**Computed maximum atomic spin moment, density of states near the Fermi level and work function of films that contain manganese**

Here we turn to 9 films that contain manganese. Their maximum atomic spin moment, density of states near the Fermi level and work function, as listed in the table, come from calculations with RPBE performed in SIESTA 5.4.2. The crystal structures had been relaxed beforehand with PBEsol.

```
crystal        crystal structure   film  max. spin moment of an atom (μB)  DOS within 0.2 eV of the Fermi level (states/eV per atom)  work function (eV)
Mn2Fe3(001)                 Fmmm  9.9 Å                              2.38                                                       1.34                 4.5
Mn3Sn(0001)             P6_3/mmc  4.2 Å                              3.11                                                       1.19                 4.1
Mn2CdSi(110)              P4/mmm  3.9 Å                              3.21                                                       0.72                 4.0
Mn2Fe2Co(100)               C2/m  5.7 Å                              3.42                                                       1.23                 3.6
Mn2FeSn(100)                Ama2  4.2 Å                              3.56                                                       0.93                 4.1
Mn2Sb(100)                P4/nmm  7.7 Å                              3.59                                                       0.90                 3.9
MnNi2Sn(110)             Heusler  8.4 Å                              3.90                                                       0.61                 4.0
MnInNi2(110)             Heusler  4.2 Å                              3.91                                                       0.66                 4.1
MnFePdSi(110)              F-43m  8.2 Å                              3.93                                                       0.64                 4.3
```

No crystal in the table exceeds Mn2Fe3(001) in density of states near the Fermi level (1.34 states/eV per atom), and none falls below MnNi2Sn(110) (0.61 states/eV per atom). Where the density of states near the Fermi level is higher, the maximum atomic spin moment is usually smaller. The tendency is not without exceptions. Thus Mn2FeSn(100) has a higher density of states near the Fermi level than Mn2CdSi(110) (0.93 states/eV per atom against 0.72 states/eV per atom), yet its maximum atomic spin moment is larger: 3.56 μB compared with 3.21 μB.